# Crystals of space group Cmcm that contain oxygen: maximum atomic spin moments

The following table contains calculated values of maximum atomic spin moments for 11 crystals of space group Cmcm that contain oxygen. The calculations were carried out in VASP with r2SCAN. The structures were not relaxed in these calculations. They had already been relaxed with PBE+U. The mean atomic mass in the table is not a result of the calculations. It follows directly from the formula.

| crystal | max. spin moment of an atom (μB) | mean atomic mass (u) |
|---|---|---|
| SrLaFeO4 | 4.0 | 49.5 |
| CrAg6O5 | 2.1 | 64.9 |
| CsMnAgO3 | 2.8 | 57.3 |
| K3Ni2O4 | 0.5 | 33.2 |
| VInCo2O6 | 2.7 | 38.0 |
| Sr3CrIr2O9 | 2.6 | 56.2 |
| Mn2NiBiO6 | 3.5 | 47.4 |
| VCo2SbO6 | 2.7 | 38.7 |
| CrCdNiO4 | 1.9 | 41.0 |
| Na3Fe2O4 | 3.6 | 27.2 |
| TiMnCoO4 | 4.5 | 32.2 |

The largest maximum atomic spin moment in the table is found for TiMnCoO4 (4.5 μB), and the smallest maximum atomic spin moment for K3Ni2O4 (0.5 μB). No clear relation between mean atomic mass and maximum atomic spin moment can be seen in this table. The 3 crystals that contain nickel have a mean maximum atomic spin moment of 2.0 μB. For the others, a mean of 3.1 μB is found.